## Crystals that contain silicon: volume per atom, Debye temperature, shear modulus and longitudinal speed of sound

This table holds calculated values of volume per atom, Debye temperature, shear modulus and longitudinal speed of sound for 13 crystals that contain silicon. The calculations used GFN1-xTB and were run in tblite.

\begin{tabular}{lrrrrr}
\hline
crystal & structure & volume per atom (Å³) & elastic Debye temperature (K) & shear modulus (GPa) & longitudinal speed of sound (km/s) \\
\hline
Si7SnC8 & P3m1 & 11.523 & 852.17 & 125.9 & 10.0 \\
SiC & I2\_12\_12\_1 & 11.560 & 802.66 & 85.5 & 10.4 \\
Si4SnC5 & I-4m2 & 11.658 & 782.83 & 119.7 & 9.3 \\
SiC & P-6m2 & 11.663 & 950.21 & 121.5 & 11.2 \\
Si3PbC4 & Pmm2 & 12.445 & 636.05 & 112.9 & 7.6 \\
Si5Ge4SnC2 & Cm & 18.959 & 408.19 & 45.0 & 6.0 \\
Si5Ge2Sn2C & Cm & 21.209 & 352.98 & 36.0 & 5.7 \\
Si4Ge5Sn & I-4m2 & 23.977 & 328.50 & 33.4 & 5.4 \\
Si5Ge3Sn2 & Cm & 24.203 & 336.52 & 35.0 & 5.5 \\
Si2Ge3Sn & Cc & 24.409 & 317.00 & 34.0 & 5.2 \\
Si5Ge4Sn3 & P3m1 & 25.324 & 291.10 & 28.4 & 4.9 \\
Si5Sn3 & P-43m & 25.585 & 286.46 & 25.7 & 5.2 \\
SiGe8Sn3 & P31m & 25.939 & 252.11 & 25.8 & 4.4 \\
\hline
\end{tabular}

The longitudinal speed of sound is highest for SiC (P-6m2) at 11.2 km/s and lowest for SiGe8Sn3 at 4.4 km/s. The Debye temperature and the longitudinal speed of sound tend to move together. Where the Debye temperature is higher, the longitudinal speed of sound is mostly higher too. Compare Si7SnC8 and SiC (I2_12_12_1): the Debye temperature is 852.17 K for Si7SnC8 and 802.66 K for SiC (I2_12_12_1), while the longitudinal speed of sound is 10.0 km/s and 10.4 km/s. Against the tendency, the longitudinal speed of sound of Si7SnC8 is lower. The mean longitudinal speed of sound is 5.3 km/s for the 7 crystals that contain germanium and 8.9 km/s for the remaining ones.